# Maximum zone-centre phonon frequency without LO shift and density of crystals of space group Pm that contain arsenic from calculation

The following table gives maximum zone-centre phonon frequency without LO shift and density for 6 crystals of space group Pm that contain arsenic. The values were obtained with PBEsol, as implemented in VASP.

| crystal | max. phonon at Γ, no LO shift (cm⁻¹) | density (g/cm³) |
|---|---|---|
| Mg4CdHgAs4 | 274.7 | 5.502 |
| Mg4CdPdAs4 | 290.4 | 5.022 |
| Ga4Sb2AsP | 339.7 | 5.282 |
| Al3GaSb2As2 | 347.2 | 4.363 |
| AlGa3As3P | 412.2 | 4.623 |
| Al3BAs2P2 | 649.8 | 3.302 |

The maximum zone-centre phonon frequency without LO shift and the density tend to run in opposite directions: a higher maximum zone-centre phonon frequency without LO shift usually comes with a lower density. The tendency fails for Ga4Sb2AsP and Mg4CdPdAs4. Although Ga4Sb2AsP has the higher maximum zone-centre phonon frequency without LO shift, 339.7 cm⁻¹ against 290.4 cm⁻¹, its density of 5.282 g/cm³ is higher than the 5.022 g/cm³ of Mg4CdPdAs4. The highest density belongs to Mg4CdHgAs4 (5.502 g/cm³). The lowest belongs to Al3BAs2P2 (3.302 g/cm³).